**Formation energy and lattice parameter a of crystals of space group I-4m2 that contain selenium from calculation**

The table lists 8 crystals of space group I-4m2 that contain selenium with their formation energy and lattice parameter a, calculated with HSE06 in the unnamed code. The formula alone fixes the mean atomic mass, so this column is not a calculated result.

```json
[
  {"crystal": "ZnCd4Te4Se", "mean atomic mass (u)": 110, "formation energy (eV/atom)": -0.6234, "a (Å)": 4.52},
  {"crystal": "In2AgBiSe2", "mean atomic mass (u)": 117, "formation energy (eV/atom)": -0.3288, "a (Å)": 4.47},
  {"crystal": "LiIn2BiSe2", "mean atomic mass (u)": 101, "formation energy (eV/atom)": -0.6288, "a (Å)": 4.44},
  {"crystal": "In2CuBiSe2", "mean atomic mass (u)": 110, "formation energy (eV/atom)": -0.3448, "a (Å)": 4.40},
  {"crystal": "Cd3Hg2SeS4", "mean atomic mass (u)": 95, "formation energy (eV/atom)": -0.5789, "a (Å)": 4.21},
  {"crystal": "Zn3Hg2SeS4", "mean atomic mass (u)": 80, "formation energy (eV/atom)": -0.6691, "a (Å)": 3.98},
  {"crystal": "Al2CuAsSe2", "mean atomic mass (u)": 58, "formation energy (eV/atom)": -0.7366, "a (Å)": 3.96},
  {"crystal": "Mg2Zn3SeS4", "mean atomic mass (u)": 45, "formation energy (eV/atom)": -1.1652, "a (Å)": 3.93}
]
```

Among these crystals, Mg2Zn3SeS4 has the smallest lattice parameter a, 3.93 Å, while that of ZnCd4Te4Se is largest, 4.52 Å. The mean atomic mass and the lattice parameter a tend to rise together: a higher mean atomic mass usually means a larger lattice parameter a. In2AgBiSe2 and ZnCd4Te4Se go against this tendency: In2AgBiSe2 has the higher mean atomic mass (117 u against 110 u), yet its lattice parameter a, 4.47 Å, is smaller than that of ZnCd4Te4Se, 4.52 Å. Averaged over the 3 crystals that contain sulfur, the lattice parameter a is 4.04 Å. For the remaining crystals the mean is 4.36 Å.

Calculations of this kind do not show whether all of these crystals can be made. Some of them exist only on paper.